Results for crystals of space group R-3m that contain nitrogen: linear thermal expansion coefficient at 300 K, Young's modulus and transverse speed of sound

The table that follows gives calculated values of linear thermal expansion coefficient at 300 K, Young's modulus and transverse speed of sound for 14 crystals of space group R-3m that contain nitrogen. All calculations were run in UPET with PET-OMAD-S.

| crystal | linear thermal expansion at 300 K (×10⁻⁶/K) | Young's modulus (GPa) | transverse speed of sound (km/s) |
|---|---|---|---|
| ZrHfN2 | 6.3 | 360.2 | 3.66 |
| ZrTiN2 | 7.7 | 342.4 | 4.53 |
| GaAlN2 | 8.2 | 395.9 | 5.23 |
| Sc2AlInN4 | 9.3 | 292.7 | 4.58 |
| YScIn2N4 | 9.3 | 228.7 | 3.59 |
| Sc2GaInN4 | 9.5 | 230.4 | 3.77 |
| CdCN2 | 10.0 | 60.1 | 2.11 |
| NaSbN2 | 10.6 | 175.2 | 3.55 |
| Y2ScGaN4 | 11.4 | 189.9 | 3.48 |
| InAlN2 | 12.2 | 324.3 | 4.41 |
| GaInN2 | 13.4 | 232.1 | 3.33 |
| Sr2IN | 14.4 | 65.8 | 2.29 |
| Ca2NCl | 16.2 | 100.7 | 3.74 |
| Ca2BrN | 16.8 | 95.0 | 3.26 |

The linear thermal expansion coefficient at 300 K ranges from 6.3 ×10⁻⁶/K for ZrHfN2 to 16.8 ×10⁻⁶/K for Ca2BrN. Broadly speaking, linear thermal expansion coefficient at 300 K and Young's modulus move in opposite directions: the crystals whose linear thermal expansion coefficient at 300 K is larger mostly show a lower Young's modulus. Counter to this trend, the linear thermal expansion coefficient at 300 K of InAlN2 (12.2 ×10⁻⁶/K) is larger than that of YScIn2N4 (9.3 ×10⁻⁶/K), and yet the Young's modulus of InAlN2 (324.3 GPa) is higher than that of YScIn2N4 (228.7 GPa).